## Crystals of space group R3m: formation energy and density of states near the Fermi level

The formation energy and density of states near the Fermi level listed here for 16 crystals of space group R3m are calculated values (LDA, Quantum ESPRESSO 7.5). Unlike the other columns, the mean atomic mass is fixed by the formula alone.

```
crystal    formation energy (eV/atom)  DOS within 0.2 eV of the Fermi level (states/eV per atom)  mean atomic mass (u)
GaBSbAs                         0.075                                                      0.364                 69.30
Ta2V2SiC3                      -0.531                                                      0.575                 65.99
HfNbC                          -0.593                                                      0.640                 94.47
ZrHf2N2                        -1.839                                                      0.458                 95.24
Ga2SbAs                        -0.186                                                      0.027                 84.03
In2Ni3PBr                      -0.324                                                      0.447                 73.80
Ga4Sb2AsN                       0.017                                                      0.203                 76.42
Au3Pt4                          0.025                                                      0.940                195.89
GeBiSbSe4                      -0.083                                                      0.371                102.75
Si5Ge2C3                        0.433                                                      0.180                 32.17
NiS                            -0.576                                                      0.452                 45.38
In2B2As3P                       0.279                                                      0.190                 63.38
Ga5CdP4                        -0.220                                                      0.252                 58.49
SiGe2C                          0.536                                                      0.143                 46.34
In4Sb2AsN                       0.110                                                      0.219                 98.97
TiNbC                          -0.598                                                      0.725                 50.93
```

Crystals with a higher formation energy tend to have a lower density of states near the Fermi level. The tendency fails for Au3Pt4 compared with In2Ni3PBr. Its formation energy is higher (0.025 eV/atom against -0.324 eV/atom), but its density of states near the Fermi level is higher (0.940 states/eV per atom against 0.447 states/eV per atom). Of all entries, Au3Pt4 reaches the highest density of states near the Fermi level, 0.940 states/eV per atom, while Ga2SbAs has the lowest density of states near the Fermi level, 0.027 states/eV per atom. The 5 crystals that contain arsenic have a mean density of states near the Fermi level of 0.201 states/eV per atom, the others one of 0.471 states/eV per atom.